For 19 crystals of space group Pm, the table gives the mean nearest-neighbour distance, maximum zone-centre phonon frequency without LO shift, minimum optical phonon frequency and density, all calculated in UPET 0.3.1 at the PET-OMat-S level.

| crystal | mean nearest-neighbour distance (Å) | max. phonon at Γ, no LO shift (cm⁻¹) | min. optical phonon at Γ (cm⁻¹) | density (g/cm³) |
|---|---|---|---|---|
| SiGe3Sn2N8 | 1.85 | 900.0 | 83.53 | 5.19 |
| TiNi2PdSi4 | 2.39 | 415.7 | 122.07 | 5.74 |
| In2Cu3PdSn2 | 2.69 | 193.3 | 10.71 | 8.26 |
| Zn2Hg2TeSeS2 | 2.47 | 281.0 | 23.65 | 6.24 |
| Cu3Ag7Pd2Sn4 | 2.80 | 170.2 | 31.05 | 9.56 |
| WSnO5 | 1.93 | 841.9 | 51.43 | 6.38 |
| Ge12SnC3 | 2.19 | 602.0 | 30.63 | 5.45 |
| In3BN4 | 1.87 | 1009.0 | −470.92 | 6.43 |
| CrWMo6N8 | 2.14 | 636.5 | 88.57 | 9.71 |
| InGeSnSb3Te8 | 2.97 | 149.8 | 20.24 | 6.33 |
| ZrTi6PtSi8 | 2.50 | 437.2 | 49.50 | 5.40 |
| GeSn3C2 | 2.28 | 547.5 | 43.48 | 6.17 |
| In3Pt3Sn2 | 2.75 | 167.6 | 43.46 | 11.17 |
| Si5Ge3SnC3 | 2.08 | 761.1 | 41.93 | 4.54 |
| Ni2IrMoSi4 | 2.40 | 424.3 | 114.20 | 8.01 |
| SiGe3SnPbN8 | 1.86 | 866.0 | −71.76 | 5.92 |
| Al3GaSb2As2 | 2.54 | 337.9 | 52.66 | 4.22 |
| Co3PdGe4 | 2.38 | 291.5 | 97.13 | 8.45 |
| Al4PN3 | 1.96 | 704.3 | 166.75 | 2.95 |

The highest minimum optical phonon frequency in the table belongs to Al4PN3, at 166.75 cm⁻¹, and the lowest minimum optical phonon frequency belongs to In3BN4, at −470.92 cm⁻¹. Sorting by minimum optical phonon frequency doesn't bring the density into any clear order here. Imaginary phonon frequencies are written as negative values below. Their presence means this form of the structure isn't stable.